### Computed minimum direct gaps for crystals of three elements

The minimum direct gaps of 16 crystals of three elements were computed at the TASK level with GPAW. The table below gives the results. Before these calculations, the structures were relaxed with HSE06. Mean atomic masses were taken from the chemical formulas, not from the calculations.

| crystal | minimum direct gap (eV) | mean atomic mass (u) |
|---|---|---|
| BaSnO3 (cubic perovskite) | 2.9 | 61 |
| SnPb5Te6 (C2/m) | 1.3 | 160 |
| LiAsSe2 (R3m) | 1.7 | 60 |
| CaSiO3 (cubic perovskite) | 7.4 | 23 |
| ScInO3 (Pmn2_1) | 4.0 | 42 |
| CaSnO3 (cubic perovskite) | 4.6 | 41 |
| Ca2SnO4 (I4/mmm) | 5.3 | 38 |
| AlInAs2 (P3m1) | 1.8 | 73 |
| GaAgTe2 (I-42d) | 1.2 | 108 |
| ScVO4 (I4_1/amd) | 3.5 | 27 |
| Ba2SnO4 (I4/mmm) | 4.7 | 65 |
| AgAsSe2 (R3m) | 1.1 | 85 |
| YInS2 (R3m) | 2.9 | 67 |
| CdTiO3 (I4/mcm) | 2.9 | 42 |
| AgGaS2 (I-42d) | 2.4 | 60 |
| Ge2Bi2Te5 (Cm) | 0.6 | 133 |

In general, the minimum direct gap was smaller where the mean atomic mass was higher. Ba2SnO4 and CdTiO3 went against this tendency. Ba2SnO4 had the higher mean atomic mass (65 u against 42 u), yet its minimum direct gap (4.7 eV) was larger than that of CdTiO3 (2.9 eV). Across the table, the minimum direct gap ranged from 0.6 eV for Ge2Bi2Te5 to 7.4 eV for CaSiO3. The mean minimum direct gap was 5.8 eV for the 3 crystals that contain calcium and 2.4 eV for all other entries.